**Crystals that contain fluorine compared by shear modulus and minimum direct gap**

For 8 crystals that contain fluorine, the shear modulus and minimum direct gap were computed at the PBEsol level with Quantum ESPRESSO 7.5. The table gives the results.

```
crystal      structure  shear modulus (GPa)  minimum direct gap (eV)
BaCdF4            R-3m                   14                      4.3
La2Br3F3           P-6                   14                      3.6
CdPtF6             R-3                   15                      2.2
LiHF2             R-3m                   20                      8.3
BeF2            P3_121                   22                      8.5
ZnPdF6             R-3                   27                      1.6
Na2YS2F           Cmmm                   28                      1.7
HfNF      half-Heusler                   91                      4.2
```

We find no clear link between the shear modulus and the minimum direct gap for this set of crystals.